## Table of maximum atomic spin moments for crystals that contain manganese

I calculated the maximum atomic spin moments of 20 crystals that contain manganese with PBE, using Quantum ESPRESSO, and the values are collected in the table below. I added the mean atomic mass for comparison, but it comes straight from the formula rather than from the calculations.

| crystal | mean atomic mass (u) | max. spin moment of an atom (μB) |
|---|---|---|
| MnCo3 (Cu3Au type) | 57.9 | 0.00 |
| Mn3Ge (Cu3Au type) | 59.4 | 1.78 |
| MnBe12 (I4/mmm) | 12.5 | 1.80 |
| KYMn2O6 (P-6m2) | 33.4 | 2.40 |
| MnZn3 (P-6m2) | 62.8 | 2.50 |
| LaMnFeGe2 (I-4m2) | 79.0 | 2.76 |
| Mn3Cu3Sn2 (P-3m1) | 74.1 | 2.84 |
| MnFe2CoNi8 (P4/mmm) | 57.9 | 3.08 |
| NaMnO2 (C2/m) | 27.5 | 3.09 |
| Mn2Fe3Ni5 (P2/m) | 57.1 | 3.24 |
| Mn2FeNi9 (P4/mmm) | 57.8 | 3.27 |
| MnNi6Pt (P4/mmm) | 75.3 | 3.28 |
| MnFeNiPt (Pmmm) | 91.1 | 3.34 |
| Mn3Fe2Ni5 (P4/mmm) | 57.0 | 3.48 |
| MnHgTe2 (P-4m2) | 127.7 | 4.11 |
| Mg4MnS5 (P3m1) | 31.2 | 4.17 |
| MnCoC2O6 (R-3) | 23.4 | 4.17 |
| Mg3MnTe4 (P-4m2) | 79.8 | 4.19 |
| MnSe (rock salt) | 67.0 | 4.21 |
| Ca4MnS5 (P-6m2) | 37.6 | 4.37 |

I get the largest maximum atomic spin moment for Ca4MnS5 (4.37 μB) and the smallest maximum atomic spin moment for MnCo3 (0.00 μB). I can't find any clear relation between mean atomic mass and maximum atomic spin moment in this table. With a mean atomic mass of 57.9 u, MnCo3 is close to Mn2FeNi9 at 57.8 u. Their maximum atomic spin moments, though, are 0.00 μB and 3.27 μB.